The table gives calculated effective hole mass and effective electron mass for 14 crystals of space group I-42m. The calculations were done in VASP at the PBEsol level.

| crystal | hole mass (mₑ) | electron mass (mₑ) |
|---|---|---|
| Mg2GaAgSe4 | 0.41 | 0.1 |
| Rb2AlInSe4 | 0.60 | 0.2 |
| CsAg2PS4 | 0.68 | 0.2 |
| GaInTl2Se4 | 0.45 | 0.4 |
| Cu2HgI4 | 0.37 | 0.2 |
| Rb2ScInSe4 | 1.57 | 0.5 |
| Na2CdSiS4 | 1.26 | 0.3 |
| SrCaHf2O6 | 0.93 | 0.8 |
| SrSn2PbO6 | 1.35 | 0.4 |
| Ta3NbGa4O16 | 1.28 | 0.6 |
| CaCu2SiTe4 | 0.48 | 0.5 |
| ZrHf2TiO8 | 1.54 | 2.7 |
| LaGa2FeO6 | 0.99 | 1.7 |
| Zr3HfS8 | 0.40 | 0.2 |

In general, the effective electron mass and the effective hole mass go up together, although not in every case. SrCaHf2O6 and SrSn2PbO6 depart from this pattern. The effective electron mass is larger for SrCaHf2O6 (0.8 mₑ) than for SrSn2PbO6 (0.4 mₑ), yet the effective hole mass of SrCaHf2O6, at 0.93 mₑ, is smaller than the 1.35 mₑ found for SrSn2PbO6. Likewise, for CaCu2SiTe4 and Na2CdSiS4 the effective electron mass is larger for CaCu2SiTe4 (0.5 mₑ against 0.3 mₑ), but the effective hole mass does not go along with it: 0.48 mₑ for CaCu2SiTe4 is smaller than 1.26 mₑ for Na2CdSiS4. For the 5 crystals in the table that contain oxygen, the mean effective electron mass comes to 1.2 mₑ. For all the others it is 0.3 mₑ.